Electron affinity, surface energy, minimum direct gap and ionisation energy of films with (0001) faces, calculated values

Below are 12 films with (0001) faces with their electron affinity, surface energy, minimum direct gap and ionisation energy. The values were calculated with PBE, using CP2K 2026.2.

| crystal | crystal structure | film | electron affinity (eV) | surface energy (J/m²) | minimum direct gap (eV) | ionisation energy (eV) |
|---|---|---|---|---|---|---|
| CO2(0001) | P3_121 | 4.6 Å | 3.93 | -1.102 | 5.603 | 9.36 |
| InCu3O2(0001) | R-3m | 13.1 Å | 3.89 | 0.071 | 0.491 | 4.38 |
| LiTaO3(0001) | R-3 | 4.8 Å | 2.21 | 0.252 | 4.500 | 6.71 |
| Li3Bi(0001) | P6_3/mmc | 8.5 Å | 2.16 | 0.332 | 1.050 | 3.17 |
| LuF3(0001) | P-3c1 | 6.8 Å | 2.24 | 0.480 | 6.686 | 8.86 |
| AlGaO3(0001) | R-3 | 8.9 Å | 3.13 | 0.955 | 3.482 | 6.61 |
| In2O3(0001) | R-3c | 7.4 Å | 5.21 | 1.026 | 1.505 | 6.71 |
| Sc2O3(0001) | R-3c | 7.2 Å | 3.68 | 1.181 | 4.856 | 8.45 |
| Y2O3(0001) | R-3c | 10.1 Å | 1.02 | 1.384 | 2.575 | 3.46 |
| Al2O3(0001) | R-3c | 17.5 Å | 1.75 | 1.582 | 4.894 | 6.65 |
| MgTiO3(0001) | R-3 | 14.0 Å | 1.82 | 1.849 | 2.517 | 4.29 |
| SiO2(0001) | P3_221 | 7.3 Å | 4.79 | 2.175 | 3.851 | 8.60 |

The minimum direct gap is largest for LuF3(0001) (6.686 eV) and smallest for InCu3O2(0001) (0.491 eV). Crystals with a higher ionisation energy mostly have a larger minimum direct gap as well, though not without exceptions. An exception is SiO2(0001): its ionisation energy is higher than that of Al2O3(0001) (8.60 eV against 6.65 eV), yet its minimum direct gap is smaller (3.851 eV against 4.894 eV). The ionisation energy of In2O3(0001) is 6.71 eV, that of Al2O3(0001) 6.65 eV, almost equal. Their minimum direct gaps differ clearly, 1.505 eV against 4.894 eV.